Crystals of space group P4/mmm compared by lattice parameter a, density of states near the Fermi level and density

The table lists lattice parameter a, density of states near the Fermi level and density for 6 crystals of space group P4/mmm, calculated with HSE12s+SOC in the unnamed code.

| crystal | a (Å) | DOS within 0.2 eV of the Fermi level (states/eV per atom) | density (g/cm³) |
|---|---|---|---|
| In4AuPd | 4.5727 | 0.3 | 9.35 |
| In4NiPd | 4.4117 | 0.3 | 8.40 |
| Ti2AlRu3 | 3.0278 | 0.4 | 8.55 |
| Ta2AlRu3 | 3.0938 | 0.4 | 13.05 |
| AlRu3W2 | 2.8975 | 0.7 | 13.82 |
| AlRu3Mo2 | 2.8852 | 0.7 | 10.46 |

In this table, a larger lattice parameter a usually comes with a lower density of states near the Fermi level. The lattice parameter a is largest for In4AuPd (4.5727 Å) and smallest for AlRu3Mo2 (2.8852 Å).